## Films with (11-20) faces: ionisation energy, band gap and electron affinity

For each of 12 films with (11-20) faces, the file records the ionisation energy, band gap and electron affinity as calculated with AM05 using SIESTA. The crystal structures had been relaxed beforehand with PBE, not with the method used for these calculations.

| crystal | crystal structure | film | ionisation energy (eV) | band gap (eV) | electron affinity (eV) |
|---|---|---|---|---|---|
| Ga2InSbAs2(11-20) | P3m1 | 8.6 Å | 4.7 | 0.98 | 3.749 |
| Al5As3P2(11-20) | R3m | 4.0 Å | 5.7 | 2.10 | 3.558 |
| ZnCd2Te3(11-20) | P3m1 | 4.6 Å | 5.4 | 2.31 | 3.135 |
| Al3AsP2(11-20) | P3m1 | 5.9 Å | 5.2 | 0.28 | 4.972 |
| Al4SbAs2P(11-20) | R3m | 10.2 Å | 4.8 | 0.47 | 4.343 |
| AlInAs2(11-20) | R3m | 8.4 Å | 5.1 | 1.30 | 3.782 |
| Al2In3P5(11-20) | R3m | 6.1 Å | 5.3 | 0.68 | 4.612 |
| Li3LaSeC(11-20) | P3m1 | 6.1 Å | 2.9 | 1.04 | 1.815 |
| AlAuO2(11-20) | P6_3/mmc | 4.4 Å | 5.1 | 0.95 | 4.157 |
| CdZnS2(11-20) | P3m1 | 6.0 Å | 6.1 | 2.48 | 3.632 |
| Mg4CdSe5(11-20) | R3m | 4.3 Å | 6.2 | 3.05 | 3.128 |
| Si2GeSn(11-20) | P3m1 | 4.1 Å, H-capped | 5.3 | 2.58 | 2.728 |

Sorting the table by electron affinity shows that the band gap is mostly smaller where the electron affinity is larger, though not in every case. CdZnS2(11-20) and Li3LaSeC(11-20) go against this tendency. The electron affinity of CdZnS2(11-20) is larger (3.632 eV compared with 1.815 eV), but its band gap, at 2.48 eV, is larger than the 1.04 eV of Li3LaSeC(11-20). The values of band gap span from 0.28 eV (Al3AsP2(11-20)) up to 3.05 eV (Mg4CdSe5(11-20)).